We calculated the band gap and effective electron mass of 7 crystals of space group P4/nmm that contain fluorine. The method was PBE, and the program was VASP 6.6.1.

```
crystal  band gap (eV)  electron mass (mₑ)
CaAgOF            0.33                 0.4
AgPbOF            0.99                 0.5
PBrF4             2.12                 0.6
PClF4             2.44                 0.7
PbClF             3.46                 0.5
BaBrF             4.86                 0.5
SrBrF             4.99                 0.3
```

We see no clear link between the band gap and the effective electron mass in these data.